This table gives the formation energy and volume per atom of 14 crystals of three elements, as obtained from PET-MAD-S 1.6 calculations carried out in UPET.

| crystal | structure | formation energy (eV/atom) | volume per atom (Å³) |
|---|---|---|---|
| LiGaSe2 | I-42d | -1.063 | 23.406 |
| Zr8Si7Ge | C2/m | -0.589 | 18.641 |
| BaIr2B2 | I4/mmm | -0.630 | 17.769 |
| BaSr3F8 | C2/m | -4.251 | 17.070 |
| AlCuAg2 | I-4m2 | -0.006 | 15.081 |
| Si4Ge3Sn | R3m | 0.068 | 22.803 |
| MgSnP2 | R3m | -0.343 | 25.291 |
| Li3NbS4 | P-43m | -1.325 | 28.047 |
| Al5GaN6 | Cm | -1.486 | 10.578 |
| Al2B3As5 | C2 | -0.142 | 17.021 |
| Cd5Te4S | Imm2 | -0.613 | 33.018 |
| Al4SbP3 | R3m | -0.553 | 22.534 |
| Zn4CdS5 | I-4m2 | -0.976 | 20.632 |
| TaSiGe2 | P3m1 | 0.577 | 22.619 |

At the two ends of the range in volume per atom are Cd5Te4S, with 33.018 Å³, and Al5GaN6, with 10.578 Å³. The volume per atom does not follow the formation energy in any obvious way here. The 3 crystals that contain sulfur have a mean volume per atom of 27.232 Å³, compared with 19.347 Å³ for the remaining crystals.